## Results for crystals that contain phosphorus: Young's modulus, formation energy and elastic constant C12

The table lists Young's modulus, formation energy and elastic constant C12 for 12 crystals that contain phosphorus. I calculated every value with PBEsol, running VASP 6.6.1.

| crystal | Young's modulus (GPa) | formation energy (eV/atom) | C12 (GPa) |
|---|---|---|---|
| CsZnP (P-6m2) | 62 | -0.412 | 30 |
| In4SbP3 (I-42m) | 74 | -0.145 | 46 |
| LiHgP (half-Heusler) | 89 | -0.331 | 42 |
| Ga3In2As2P3 (R3m) | 97 | -0.259 | 42 |
| Al5As4P (R3m) | 103 | -0.458 | 48 |
| Al4As3P (R3m) | 104 | -0.463 | 49 |
| Ga4In3P7 (R3m) | 105 | -0.283 | 45 |
| LiCu2P2 (I4/mmm) | 107 | -0.361 | 42 |
| AlGa3As2P2 (P-4m2) | 116 | -0.394 | 29 |
| BP (rock salt) | 132 | 0.550 | 144 |
| SrRu2P2 (I4/mmm) | 148 | -0.955 | 104 |
| B5As2P3 (R3m) | 336 | -0.252 | 61 |

BP has the highest formation energy in the table, at 0.550 eV/atom, and SrRu2P2 the lowest, at -0.955 eV/atom. For these crystals, the elastic constant C12 does not follow the formation energy in any obvious way.